Below are 11 films that contain barium. We calculated their electron affinity, ionisation energy and minimum direct gap with HSE06, using VASP. We did not relax the structures with the same method. The relaxation was done before, with PBEsol.

| crystal | crystal structure | film | electron affinity (eV) | ionisation energy (eV) | minimum direct gap (eV) |
|---|---|---|---|---|---|
| Ba2YNbO6(110) | – | 9 Å, O at the surface | 2.7 | 6.3 | 3.55 |
| Ba2PtH6(110) | Cmce | 5.4 Å | 1.4 | 4.3 | 2.94 |
| Ra4Ba6Sr5S15(100) | – | 11 Å, Ra at the surface | 1.5 | 4.1 | 2.63 |
| Ba6Sr5Ca4S15(100) | – | 11 Å, Ca at the surface | 2.3 | 4.9 | 2.61 |
| BaNiO3(11-20) | P6_3mc | 8.4 Å | 4.0 | 6.5 | 2.55 |
| BaSrTe2(110) | – | 9 Å, Ba at the surface | 2.1 | 4.4 | 2.39 |
| BaTe(110) | rock salt | 14.7 Å | 2.4 | 4.4 | 2.11 |
| BaTe3(100) | P-42_1m | 7.9 Å | 4.0 | 5.7 | 1.73 |
| BaCdAsF(100) | P4/nmm | 10.9 Å | 2.5 | 4.0 | 1.62 |
| Ba5P4(100) | Pnma | 8.3 Å | 1.4 | 2.4 | 0.99 |
| Ba2Sn(010) | Pnma | 11.1 Å | 2.0 | 2.5 | 0.48 |

Ba5P4(100) has the lowest ionisation energy of all entries. BaNiO3(11-20) has the highest ionisation energy. As a rule, a larger electron affinity comes with a higher ionisation energy. There may be exceptions. The trend is not strict. For BaCdAsF(100) the electron affinity is 2.5 eV, for BaSrTe2(110) it is 2.1 eV. So BaCdAsF(100) has the larger electron affinity. But the ionisation energy of BaCdAsF(100) (4.0 eV) is lower than that of BaSrTe2(110) (4.4 eV).